This table holds calculated density of states near the Fermi level, density and lattice parameter a for 13 crystals with the fcc structure. The method was r2SCAN+rVV10, and the program was VASP.

```json
[
  {"crystal": "Ta", "DOS within 0.2 eV of the Fermi level (states/eV per atom)": 1.1, "density (g/cm³)": 16.18, "a (Å)": 4.20},
  {"crystal": "Cu", "DOS within 0.2 eV of the Fermi level (states/eV per atom)": 0.3, "density (g/cm³)": 9.29, "a (Å)": 3.57},
  {"crystal": "Pb", "DOS within 0.2 eV of the Fermi level (states/eV per atom)": 0.5, "density (g/cm³)": 11.27, "a (Å)": 4.96},
  {"crystal": "Sn", "DOS within 0.2 eV of the Fermi level (states/eV per atom)": 0.5, "density (g/cm³)": 7.32, "a (Å)": 4.76},
  {"crystal": "Re", "DOS within 0.2 eV of the Fermi level (states/eV per atom)": 0.8, "density (g/cm³)": 21.04, "a (Å)": 3.89},
  {"crystal": "Ag", "DOS within 0.2 eV of the Fermi level (states/eV per atom)": 0.3, "density (g/cm³)": 10.53, "a (Å)": 4.08},
  {"crystal": "Mo", "DOS within 0.2 eV of the Fermi level (states/eV per atom)": 1.2, "density (g/cm³)": 10.07, "a (Å)": 3.99},
  {"crystal": "Bi", "DOS within 0.2 eV of the Fermi level (states/eV per atom)": 0.7, "density (g/cm³)": 11.23, "a (Å)": 4.98},
  {"crystal": "Ca", "DOS within 0.2 eV of the Fermi level (states/eV per atom)": 1.2, "density (g/cm³)": 1.55, "a (Å)": 5.56},
  {"crystal": "Ti", "DOS within 0.2 eV of the Fermi level (states/eV per atom)": 1.6, "density (g/cm³)": 4.62, "a (Å)": 4.10},
  {"crystal": "W", "DOS within 0.2 eV of the Fermi level (states/eV per atom)": 1.2, "density (g/cm³)": 19.10, "a (Å)": 4.00},
  {"crystal": "Pt", "DOS within 0.2 eV of the Fermi level (states/eV per atom)": 1.7, "density (g/cm³)": 21.29, "a (Å)": 3.93},
  {"crystal": "Co", "DOS within 0.2 eV of the Fermi level (states/eV per atom)": 0.6, "density (g/cm³)": 9.14, "a (Å)": 3.50}
]
```

In this set, the density of states near the Fermi level does not follow the density. Re and Pt have nearly the same density, 21.04 g/cm³ and 21.29 g/cm³. Their density of states near the Fermi level differs clearly: 0.8 states/eV per atom against 1.7 states/eV per atom.